Using Quantum ESPRESSO 7.5 with WC, we calculated the band gaps of 9 crystals that contain potassium, and the results are collected in the table. Structures used here were relaxed beforehand with PBE. The mean atomic mass needs no calculation beyond the formula itself. Band gaps calculated with WC are usually smaller than measured ones. Some of these crystals exist only on paper. Calculations of this kind cannot show whether all of them can be made.

```
crystal     structure  band gap (eV)  mean atomic mass (u)
KBiS2            R-3m            1.3                    78
KNaNbSbO6        Pmmm            1.4                    37
KTiS2            R-3m            0.0                    38
KLaTi2O6       P4/mmm            1.8                    37
K2PtH6          Fm-3m            4.0                    31
K2Au2I3Br3       Fmm2            0.5                   109
K3Au3Sb2         R-3m            1.1                   119
KScZr2O6         Amm2            3.4                    36
KCrS2            R-3m            1.1                    39
```

In general, a larger band gap goes with a lower mean atomic mass in this table. K3Au3Sb2 and KTiS2 run against this tendency: K3Au3Sb2 has the larger band gap of the two (1.1 eV against 0.0 eV), yet its mean atomic mass is higher (119 u against 38 u). Mean band gap: 0.8 eV for the 3 crystals that contain sulfur, 2.0 eV for the others. Values of band gap range from 0.0 eV for KTiS2 up to 4.0 eV for K2PtH6.